## Maximum atomic spin moment and gap between filled and empty levels for point defects in crystals that contain zirconium, as calculated

Here we collect 8 point defects in crystals that contain zirconium together with their maximum atomic spin moment and gap between filled and empty levels. Every value was calculated with revPBE, using SIESTA 5.4.2. The atomic positions and cell shapes come from an earlier relaxation with PBEsol.

\begin{tabular}{lrrrr}
\hline
crystal & crystal structure & defect & max. spin moment of an atom (μB) & gap between filled and empty levels (eV) \\
\hline
BaZrO3 & I4/mcm & 8.33\% N & 0.74 & 0.000 \\
ZrHf3O8 & P-42m & Hf vacancy (site 2 of 2), cell of 23 atoms & 0.69 & 0.289 \\
ZrHfO4 & P-4m2 & Hf vacancy, cell of 23 atoms & 0.66 & 0.261 \\
ZrHf2TiO8 & Pm & Ta-doped, cell of 24 atoms & 0.52 & 0.000 \\
ZrHfSiGeO8 & I-4 & Hf vacancy, cell of 47 atoms & 0.49 & 0.016 \\
ZrHfPb2O6 & R3m & H interstitial, cell of 31 atoms & 0.32 & 0.248 \\
ZrTiO4 & I-4m2 & Bi-doped, cell of 30 atoms & 0.16 & 0.155 \\
Zr3HfO8 & Amm2 & La-doped, cell of 24 atoms & 0.12 & 0.000 \\
\hline
\end{tabular}

The maximum atomic spin moment and the gap between filled and empty levels do not appear to be related in any clear way here.